**Crystals that contain hafnium: mean nearest-neighbour distance and formation energy**

For 14 crystals that contain hafnium, the mean nearest-neighbour distance and formation energy were calculated with MACE-MPA-0 using MACE, and the results are given below. The mean atomic mass listed in the table follows from the formula of each crystal rather than from the computed results.

| crystal | structure | mean nearest-neighbour distance (Å) | formation energy (eV/atom) | mean atomic mass (u) |
|---|---|---|---|---|
| HfSiO4 | I-4m2 | 1.84 | −3.0890 | 45.10 |
| Hf4GeSn3 | P-43m | 2.69 | 0.6251 | 142.84 |
| ZrHfCN | P1 | 2.29 | −1.3172 | 73.93 |
| HfTiSi2Ge2 | F222 | 2.65 | −0.4263 | 71.30 |
| HfSiO4 | P-6m2 | 1.71 | −3.1938 | 45.10 |
| HfGe2SnO8 | P2/m | 1.95 | −2.2176 | 47.54 |
| HfSiGeS6 | P2 | 2.20 | −0.5166 | 52.40 |
| ZrHfNb4C2N4 | C2/m | 2.22 | −1.0714 | 60.12 |
| HfTaN | Pm | 2.19 | −1.0984 | 124.48 |
| HfTiSi2 | Pmn2_1 | 2.51 | −0.7894 | 70.63 |
| HfCoNiSi2 | Cmme | 2.38 | −0.7645 | 70.46 |
| SrZrHfPbO6 | F-43m | 2.25 | −3.0339 | 66.05 |
| Cs4HfSnI12 | R-3m | 3.20 | −1.2665 | 130.65 |
| HfSn | P2_13 | 2.92 | −0.2843 | 148.60 |

In general, a larger mean nearest-neighbour distance goes with a higher formation energy in this table, although the relation does not hold for every pair. An exception to this tendency is Cs4HfSnI12: its mean nearest-neighbour distance is larger than that of HfSiGeS6 (3.20 Å against 2.20 Å), yet its formation energy is lower (−1.2665 eV/atom against −0.5166 eV/atom).